The following table contains calculated formation energy, volume per atom and band gap for 9 crystals of space group Cmc2_1. The calculations were done with r2SCAN in VASP 6.6.1. Unlike the other columns, the mean atomic mass was not calculated but obtained from the formula.

| crystal | mean atomic mass (u) | formation energy (eV/atom) | volume per atom (Å³) | band gap (eV) |
|---|---|---|---|---|
| BaSrSnO4 | 58 | −2.6484 | 15.7 | 3.46 |
| Mg3Ti2O7 | 23 | −3.1789 | 10.1 | 3.30 |
| LaTaTe4 | 138 | −0.7846 | 33.2 | 0.00 |
| Ga4CO4 | 39 | −1.5362 | 13.7 | 3.20 |
| Pd3PtSi4 | 78 | −0.5677 | 14.9 | 0.00 |
| ZrW2N3 | 83 | −0.7166 | 10.8 | 0.00 |
| Zn3Se2S | 64 | −0.8846 | 21.6 | 2.20 |
| BaSrZnP2 | 70 | −1.1085 | 27.0 | 0.94 |
| Y3AlO6 | 39 | −3.8050 | 13.0 | 5.09 |

The 4 crystals that contain oxygen have a mean band gap of 3.76 eV, compared with 0.63 eV for the others. There is a general tendency for the formation energy to be lower when the band gap is larger. This does not hold for BaSrSnO4 and Mg3Ti2O7. Although the band gap of BaSrSnO4 is larger (3.46 eV compared with 3.30 eV), its formation energy of −2.6484 eV/atom is higher than the −3.1789 eV/atom of Mg3Ti2O7.